In a series of VASP calculations with r2SCAN+SOC, the effective hole mass and minimum direct gap were determined for 6 crystals of three elements, and the table summarizes the outcome. Before these calculations, the crystal structures had been relaxed with PBEsol. The mean atomic mass is included for comparison. It follows from the formula and is not an outcome of the calculations.

```
crystal  structure  hole mass (mₑ)  mean atomic mass (u)  minimum direct gap (eV)
B2PN         P-4m2            0.31                  16.7                      0.6
CdPbSe2      P-4m2            0.64                 119.4                      1.2
ScGaN2        P3m1            2.30                  35.7                      2.7
BiSbO4        Cmmm            0.70                  65.8                      2.2
ZnCdSe2      P-4m2            0.24                  83.9                      1.2
ScAl2N3       P3m1            1.78                  23.5                      3.5
```

On the whole, the effective hole mass is larger where the minimum direct gap is larger, even if not every pair of crystals follows this pattern. One pair that departs from this trend is ZnCdSe2 and B2PN. Although the minimum direct gap of ZnCdSe2 is larger (1.2 eV compared with 0.6 eV), its effective hole mass of 0.24 mₑ is smaller than the 0.31 mₑ found for B2PN.